Using MACE, the elastic constant C12, minimum optical phonon frequency and elastic constant C33 were calculated at the MACE-MPA-0 level for 9 crystals of space group R3, and the values are summarised in the following table.

```
crystal     C12 (GPa)  min. optical phonon at Γ (cm⁻¹)  C33 (GPa)
Cu2SiGeO6      172.13                           113.47      254.7
ZrZn2SiO6      162.39                            65.25      212.3
Mn2CdSnO6      154.10                            77.67      228.1
YAl3O6         151.31                           160.43      294.1
Ni3RuSi3Ge     126.74                           111.73      265.5
La2LuInO6      110.96                           111.20      154.3
NaTa2AgO6       75.15                            42.02      213.8
Zr3Ge3N8        69.48                            87.27      221.6
ZrAg2WS6        51.96                            43.81       96.6
```

Broadly speaking, the minimum optical phonon frequency follows the elastic constant C33: where one is higher, the other is usually higher. Mn2CdSnO6 and La2LuInO6 depart from this pattern: with 228.1 GPa against 154.3 GPa, Mn2CdSnO6 has the higher elastic constant C33, yet its minimum optical phonon frequency of 77.67 cm⁻¹ is lower than the 111.20 cm⁻¹ found for La2LuInO6. The mean minimum optical phonon frequency is 65.44 cm⁻¹ for the 3 crystals that contain zirconium and 102.75 cm⁻¹ for those that do not.